### Fluorine-doped crystals: maximum gap near the Fermi level, substitution energy and distance to the site's neighbours

The table below lists the calculated maximum gap near the Fermi level, substitution energy and distance to the site's neighbours of 21 fluorine-doped crystals, obtained with PBE in the unnamed code.

| crystal | crystal structure | defect | max. gap near the Fermi level (eV) | substitution energy (eV) | mean distance to neighbours (Å) |
|---|---|---|---|---|---|
| MnO | R-3m | F-doped, cell of 28 atoms | 0.662 | 0.755 | 2.3786 |
| LiCrO2 | C2/m | F-doped, cell of 32 atoms | 0.748 | 1.015 | 2.1672 |
| InGaZnO4 | R3m | F-doped, cell of 28 atoms | 0.828 | -0.116 | 2.3252 |
| Zn2GeSnO6 | R3 | F-doped, cell of 40 atoms | 0.910 | -0.089 | 2.2671 |
| Ga3InO6 | Cm | F-doped, cell of 30 atoms | 1.422 | 0.083 | 2.1635 |
| LuGaIn2O6 | R3 | F-doped, cell of 40 atoms | 1.706 | -0.018 | 2.3495 |
| LaYGeO5 | Pc | F-doped, cell of 32 atoms | 1.712 | 0.496 | 2.2266 |
| SnSiO4 | C222_1 | F-doped, cell of 24 atoms | 1.808 | -0.091 | 1.6266 |
| Sc2GaInO6 | Cm | F-doped, cell of 30 atoms | 2.328 | 0.434 | 2.1349 |
| V2Cd2O7 | C2/m | F-doped, cell of 33 atoms | 2.397 | 0.269 | 1.9707 |
| ZrHfTi2O8 | Pmm2 | F-doped, cell of 24 atoms | 2.510 | 0.142 | 2.2475 |
| ScInSiGeO7 | P1 | F-doped, cell of 33 atoms | 2.618 | 0.875 | 1.8252 |
| Mg4ZnO5 | R-3m | F-doped, cell of 40 atoms | 2.627 | 1.112 | 2.2697 |
| TiO2 | P3_121 | F-doped, cell of 27 atoms | 3.328 | 0.695 | 1.9647 |
| Sc2O3 | C2/m | F-doped, cell of 30 atoms | 3.414 | 0.641 | 2.3117 |
| TiSi2O6 | C2 | F-doped, cell of 36 atoms | 3.521 | 1.397 | 1.9975 |
| Lu2TaNbO8 | P2 | F-doped, cell of 24 atoms | 3.558 | 0.993 | 2.1665 |
| Ba2SrHf3O9 | Cmmm | F-doped, cell of 30 atoms | 3.688 | 1.214 | 2.2600 |
| YTaO4 | P2/c | F-doped, cell of 24 atoms | 3.901 | 1.541 | 2.1777 |
| Sr2ZrHfO6 | I4/m | F-doped, cell of 30 atoms | 3.972 | 1.364 | 2.2446 |
| ZrHfSi2O8 | I-4 | F-doped, cell of 24 atoms | 4.074 | 2.093 | 1.7240 |

If the rows are compared pairwise, the one with the larger maximum gap near the Fermi level usually also has the higher substitution energy. Against the tendency, F-doped ZrHfTi2O8 combines a larger maximum gap near the Fermi level than F-doped LiCrO2 (2.510 eV against 0.748 eV) with a substitution energy that is lower (0.142 eV against 1.015 eV). Another exception appears with F-doped SnSiO4 and F-doped MnO: F-doped SnSiO4 has the larger maximum gap near the Fermi level (1.808 eV against 0.662 eV), yet its substitution energy is lower than that of F-doped MnO (-0.091 eV against 0.755 eV). Reading down the column, F-doped ZrHfSi2O8 has the highest substitution energy, 2.093 eV, and F-doped InGaZnO4 the lowest, -0.116 eV. Here the defects carry no charge, and the energies assume atoms are exchanged with the pure elements.